## Crystals of space group P4/mmm that contain tungsten: formation energy and density of states near the Fermi level

The table lists the formation energy and density of states near the Fermi level of 9 crystals of space group P4/mmm that contain tungsten, calculated with r2SCAN in VASP.

| crystal | formation energy (eV/atom) | DOS within 0.2 eV of the Fermi level (states/eV per atom) |
|---|---|---|
| RbWN2F | -0.89 | 0.317 |
| Ti5Ru4W | -0.67 | 0.429 |
| TaWN2 | -0.36 | 0.510 |
| RbWP2F | -0.64 | 0.513 |
| Ta4WMo5 | -0.18 | 0.525 |
| RbWAs2F | -0.58 | 0.554 |
| Nb4WMo5 | -0.12 | 0.564 |
| Ta3WMo2 | -0.16 | 0.706 |
| PdPtW6 | 0.14 | 0.720 |

The highest density of states near the Fermi level in the table belongs to PdPtW6, 0.720 states/eV per atom, the lowest to RbWN2F, 0.317 states/eV per atom. The density of states near the Fermi level mostly rises with the formation energy: a higher formation energy tends to mean a higher density of states near the Fermi level. Exceptions exist. For TaWN2, the formation energy is -0.36 eV/atom and the density of states near the Fermi level 0.510 states/eV per atom, for RbWP2F they are -0.64 eV/atom and 0.513 states/eV per atom, so the formation energy of TaWN2 is higher while its density of states near the Fermi level is lower. The 3 crystals that contain fluorine have a mean density of states near the Fermi level of 0.461 states/eV per atom, the others one of 0.576 states/eV per atom. In the series RbWN2F 0.317 states/eV per atom, RbWP2F 0.513 states/eV per atom, RbWAs2F 0.554 states/eV per atom, one element moves down its group and the density of states near the Fermi level rises at each step.